## Formation energy, product of resistivity and mean free path and Drude plasma energy of crystals of space group Immm

The table lists 9 crystals of space group Immm. For each, it gives the formation energy, product of resistivity and mean free path and Drude plasma energy. All values were calculated with PBE in VASP.

```
crystal  formation energy (eV/atom)  resistivity × mean free path (×10⁻¹⁶ Ω m²)  Drude plasma energy (eV)
Y3Sb2As                       -1.28                                       56.29                     2.472
Al2Cu                         -0.08                                        6.69                     9.724
ZrHfB4                        -1.02                                       23.45                     4.448
Y2ScSb3                       -1.08                                       51.04                     2.594
TaV2C3                        -0.51                                        7.57                     5.647
MgHfB4                        -0.52                                       14.30                     4.700
Zr2InN3                       -0.91                                       14.36                     4.702
Mg3Ag                         -0.11                                       12.65                     6.691
Ni2Pt                         -0.07                                        5.37                     6.157
```

Among these crystals, Ni2Pt has the highest formation energy. Y3Sb2As has the lowest one. The product of resistivity and mean free path tends to go against the formation energy. Crystals whose formation energy is higher mostly have a product of resistivity and mean free path that is smaller. Mg3Ag and TaV2C3 break this trend. Mg3Ag has the higher formation energy of the two, -0.11 eV/atom against -0.51 eV/atom. Yet its product of resistivity and mean free path is larger: 12.65 ×10⁻¹⁶ Ω m² against 7.57 ×10⁻¹⁶ Ω m².